**Table of bulk modulus and minimum optical phonon frequency for crystals that contain zirconium**

For 12 crystals that contain zirconium, the bulk modulus and minimum optical phonon frequency were calculated with PBEsol using VASP 6.6.1. The results are given in the table below.

```
crystal                bulk modulus (GPa)  min. optical phonon at Γ (cm⁻¹)
ZrAl (P4/mmm)                       110.7                           238.99
ZrRhAs (half-Heusler)               163.7                           195.48
ZrHfN2O (I4mm)                      163.4                           166.65
ZrTi2C (Cmmm)                       130.7                           166.35
YZrN2 (R-3m)                        219.4                           161.86
ZrTiCo2As2 (P-4m2)                  173.0                           141.83
ZrO2 (P4_2/mnm)                     210.6                           114.57
ZrNb2 (cubic Laves)                 149.7                           106.78
ZrHfGe2O8 (Cm)                      183.4                           102.33
ZrTa3C4 (Pmmm)                      316.6                            92.63
ZrHg3 (Cu3Au type)                  102.5                            60.72
CaZrSeO2 (P4/mmm)                   109.8                          -226.43
```

The bulk modulus and the minimum optical phonon frequency did not show any consistent trend with respect to each other in this set. With 238.99 cm⁻¹, ZrAl showed the highest minimum optical phonon frequency of all entries. At the other end, the minimum optical phonon frequency of CaZrSeO2 was -226.43 cm⁻¹. The 4 crystals that contain oxygen had a mean minimum optical phonon frequency of 39.28 cm⁻¹, compared with 145.58 cm⁻¹ for the remainder. Negative values in the table denote imaginary phonon frequencies, which indicated that the structure was not stable in this form. These results do not indicate whether every crystal can be made. Some of the structures exist only as theoretical proposals.